Formation energy and Fermi velocity for a set of crystals that contain molybdenum

Below are the formation energy and Fermi velocity for 6 crystals that contain molybdenum, calculated with PBEsol as implemented in VASP. The mean atomic mass is included for reference and follows from the formula, not from any calculation.

```
crystal,formation energy (eV/atom),mean atomic mass (u),mean Fermi velocity (×10⁵ m/s)
CrMoC2 (Pmm2),-0.11,43.0,4.03
NbMoC2 (P4/mmm),-0.28,53.2,6.94
CoMo (P4/mmm),0.00,77.4,5.35
CoCuMo2 (P3m1),0.30,78.6,3.56
GaMoAs (I4mm),-0.26,80.2,3.61
CoMo3 (P4/mmm),0.17,86.7,3.46
```

Crystals with a higher Fermi velocity tend to have a lower formation energy, though the trend is not strict. The trend breaks for CoMo relative to GaMoAs, where a higher Fermi velocity (5.35 ×10⁵ m/s rather than 3.61 ×10⁵ m/s) comes with a formation energy that is higher, namely 0.00 eV/atom rather than −0.26 eV/atom. CoCuMo2 and GaMoAs are close in Fermi velocity (3.56 ×10⁵ m/s compared with 3.61 ×10⁵ m/s) while their formation energy values, 0.30 eV/atom and −0.26 eV/atom, are well apart. Looking at the formation energy, the extremes are CoCuMo2 at 0.30 eV/atom and NbMoC2 at −0.28 eV/atom. Taking only the 3 crystals that contain cobalt, the average formation energy is 0.16 eV/atom, compared with −0.22 eV/atom for those that do not.